Distance to the site's neighbours and change in volume per atom of point defects in crystals that contain tellurium

The distance to the site's neighbours and change in volume per atom of 12 point defects in crystals that contain tellurium are tabulated below. I obtained them from calculations with PBE+D3(BJ), carried out in GPAW.

| crystal | crystal structure | defect | mean distance to neighbours (Å) | change in volume (%) |
|---|---|---|---|---|
| As2Te3 | C2/m | I-doped, cell of 30 atoms | 3.159 | 0.61 |
| Pt2Te2SeS | Pm | 25% As | 2.559 | 0.54 |
| GaInTeSe | P3m1 | Ge-doped, cell of 32 atoms | 2.718 | 0.41 |
| Ga3InTe4 | P3m1 | 25% Cl | 2.592 | 0.00 |
| Al2Ga6TeSe7 | P3m1 | 25% Si | 2.412 | −0.07 |
| Ga2TeSe | P-6m2 | Cd-doped, cell of 32 atoms | 2.713 | −0.31 |
| WMoTe2S2 | P3m1 | 25% P | 2.409 | −0.68 |
| W4Te5Se3 | Pm | 20% Sb | 2.775 | −1.80 |
| ZrHfTeSe3 | Pm | Nb-doped, cell of 24 atoms | 2.650 | −2.40 |
| BiTe | P-3m1 | 16.7% Se | 3.137 | −2.51 |
| Ti2TeSe2S | P-3m1 | 25% P | 2.386 | −3.06 |
| BiSbTe2Se | P2_1/m | 25% As | 2.797 | −5.33 |

Of all entries, I-doped As2Te3 shows the largest change in volume per atom (0.61 %), while BiSbTe2Se with 25% As shows the smallest change in volume per atom (−5.33 %). Change in volume per atom and distance to the site's neighbours do not appear to be related in any obvious way here. I split the table into the 4 crystals that contain gallium and the remainder. The mean change in volume per atom is 0.01 % in the first group and −1.83 % in the second.